# Calculated band gap and effective electron mass of crystals that contain carbon

The table lists the band gap and effective electron mass of 11 crystals that contain carbon, calculated with GLLB-SC in GPAW. Before the property calculations, each structure was relaxed with HSE06+D3. Unlike the calculated columns, the mean atomic mass comes from the formula.

| crystal | band gap (eV) | electron mass (mₑ) | mean atomic mass (u) |
|---|---|---|---|
| MgH6C2 (P2_1/c) | 6.397 | 0.51 | 6.04 |
| CO2 (P4_2/mnm) | 11.313 | 0.78 | 14.67 |
| CO2 (rutile) | 11.299 | 0.79 | 14.67 |
| Te2C (P4_2/mnm) | 1.740 | 0.86 | 89.07 |
| ZnH6C2 (P2_1/c) | 7.138 | 0.92 | 10.61 |
| HgH6C2 (P2_1/c) | 6.915 | 1.36 | 25.63 |
| Se2C (rutile) | 3.738 | 1.40 | 56.65 |
| Se2C (P4_2/mnm) | 3.740 | 1.40 | 56.65 |
| CS2 (P4_2/mnm) | 4.776 | 1.79 | 25.38 |
| CS2 (rutile) | 4.776 | 1.79 | 25.38 |
| PH2SeC8F3 (P-1) | 2.272 | 4.79 | 17.67 |

CO2 (P4_2/mnm) has the largest band gap (11.313 eV) and Te2C the smallest band gap (1.740 eV). Crystals with a higher mean atomic mass tend to have a smaller band gap. HgH6C2 runs against this trend: its mean atomic mass is higher than that of PH2SeC8F3 (25.63 u against 17.67 u), yet its band gap is larger (6.915 eV against 2.272 eV).